This table holds the calculated formation energy and mean nearest-neighbour distance of 7 crystals of space group Fm-3m that contain oxygen. The calculations were done in SevenNet at the SevenNet-l3i5 level.

| crystal | formation energy (eV/atom) | mean nearest-neighbour distance (Å) |
|---|---|---|
| Ba2ZrRuO6 | -2.4977 | 2.2215 |
| AlPb2BiO6 | -1.3864 | 2.1333 |
| Sr2TiSnO6 | -2.6657 | 2.1515 |
| Ba2LaNbO6 | -2.9594 | 2.2749 |
| Sr2ZrHfO6 | -3.2790 | 2.2479 |
| Ca2HfSnO6 | -2.6801 | 2.2095 |
| SrTi2SnO6 | -2.6636 | 2.1361 |

Looking at the mean nearest-neighbour distance column, the values range from 2.1333 Å for AlPb2BiO6 up to 2.2749 Å for Ba2LaNbO6. Crystals with a higher formation energy mostly have a smaller mean nearest-neighbour distance. An exception: Ba2ZrRuO6 has a formation energy of -2.4977 eV/atom and Sr2TiSnO6 one of -2.6657 eV/atom, so the formation energy of Ba2ZrRuO6 is higher. Even so, the mean nearest-neighbour distance of Ba2ZrRuO6 (2.2215 Å) is larger than that of Sr2TiSnO6 (2.1515 Å).